### Computed effective electron mass, effective hole mass and mean nearest-neighbour distance of selected crystals of three elements

This table lists the effective electron mass, effective hole mass and mean nearest-neighbour distance of 11 crystals of three elements, calculated with WC in GPAW.

| crystal | electron mass (mₑ) | hole mass (mₑ) | mean nearest-neighbour distance (Å) |
|---|---|---|---|
| AlGa4As5 (I-4) | 0.040 | 0.1 | 2.461 |
| NbRhGe (half-Heusler) | 0.197 | 0.4 | 2.563 |
| NbRhPb (half-Heusler) | 0.210 | 0.4 | 2.694 |
| Mg3AsP (P3m1) | 0.325 | 0.2 | 2.624 |
| TaFeSb (half-Heusler) | 0.340 | 0.9 | 2.554 |
| Al2CdS4 (spinel) | 0.342 | 0.6 | 2.434 |
| GaAlP2 (P-4m2) | 0.352 | 0.3 | 2.370 |
| SiGeO4 (P6_3) | 0.563 | 2.1 | 1.648 |
| RuTeSe (Pmn2_1) | 0.754 | 0.5 | 2.502 |
| TaAlO4 (Cmmm) | 0.830 | 1.7 | 1.947 |
| TiNiSi (half-Heusler) | 0.866 | 1.2 | 2.393 |

Across the table, the effective electron mass mostly falls as the mean nearest-neighbour distance rises, though not in every case. Mg3AsP and AlGa4As5 run against the tendency: with a mean nearest-neighbour distance of 2.624 Å against 2.461 Å, Mg3AsP has the larger mean nearest-neighbour distance, whereas its effective electron mass, 0.325 mₑ against 0.040 mₑ, is larger. Values of the mean nearest-neighbour distance lie between 1.648 Å, for SiGeO4, and 2.694 Å, for NbRhPb. Although their mean nearest-neighbour distance is almost equal, 2.461 Å for AlGa4As5 and 2.502 Å for RuTeSe, the effective electron mass differs markedly: 0.040 mₑ against 0.754 mₑ.